### Crystals of two elements compared by volume per atom, formation energy and density

Calculations with PET-MAD-S 1.6, run in UPET 0.3.1, provide the volume per atom, formation energy and density of the 14 crystals of two elements in the table below. We take the mean atomic mass from the chemical formula. No calculation is needed for it.

<table>
<tr><th>crystal</th><th>volume per atom (Å³)</th><th>mean atomic mass (u)</th><th>formation energy (eV/atom)</th><th>density (g/cm³)</th></tr>
<tr><td>YB6 (Pm-3m)</td><td>9.62</td><td>22</td><td>−0.4823</td><td>3.791</td></tr>
<tr><td>Hf4N3 (I4/mmm)</td><td>13.21</td><td>108</td><td>−1.6937</td><td>13.575</td></tr>
<tr><td>Al2Ru (Pnma)</td><td>13.84</td><td>52</td><td>−0.7188</td><td>6.202</td></tr>
<tr><td>NbZn2 (cubic Laves)</td><td>14.80</td><td>75</td><td>−0.2547</td><td>8.366</td></tr>
<tr><td>MoP (rock salt)</td><td>15.18</td><td>63</td><td>0.0142</td><td>6.941</td></tr>
<tr><td>TaMo3 (P4/mmm)</td><td>16.22</td><td>117</td><td>−0.1151</td><td>11.996</td></tr>
<tr><td>Ti2Mo (P-3m1)</td><td>16.39</td><td>64</td><td>−0.0840</td><td>6.473</td></tr>
<tr><td>TiAg (C2/m)</td><td>17.02</td><td>78</td><td>0.1235</td><td>7.597</td></tr>
<tr><td>InAg3 (P-3m1)</td><td>18.88</td><td>110</td><td>0.0262</td><td>9.641</td></tr>
<tr><td>PtGe (P-3m1)</td><td>20.21</td><td>134</td><td>−0.1451</td><td>11.001</td></tr>
<tr><td>SiGe (C2/m)</td><td>21.38</td><td>50</td><td>0.0020</td><td>3.910</td></tr>
<tr><td>NaBi (P4/mmm)</td><td>28.32</td><td>116</td><td>−0.3919</td><td>6.800</td></tr>
<tr><td>CaSn (Cmcm)</td><td>30.37</td><td>79</td><td>−0.7636</td><td>4.341</td></tr>
<tr><td>GePb (zinc blende)</td><td>32.28</td><td>140</td><td>0.2349</td><td>7.197</td></tr>
</table>

When we move to crystals whose mean atomic mass is higher, the density mostly becomes higher too. GePb runs against this tendency: its mean atomic mass is higher than that of Hf4N3 (140 u against 108 u), yet its density is lower (7.197 g/cm³ against 13.575 g/cm³). Density divides the mean atomic mass by the volume per atom. The heavier atoms of GePb raise the numerator, but its volume per atom of 32.28 Å³, against 13.21 Å³ for Hf4N3, raises the denominator even more, so GePb is less dense. NaBi and NbZn2 also break the tendency: NaBi has the higher mean atomic mass, 116 u against 75 u, but its density of 6.800 g/cm³ is lower than the 8.366 g/cm³ of NbZn2. Each atom in NaBi occupies 28.32 Å³, compared with 14.80 Å³ in NbZn2. This larger volume per atom outweighs the heavier atoms of NaBi and makes it the less dense crystal. Although the mean atomic mass of Hf4N3 (108 u) almost equals that of InAg3 (110 u), their densities differ clearly: 13.575 g/cm³ against 9.641 g/cm³.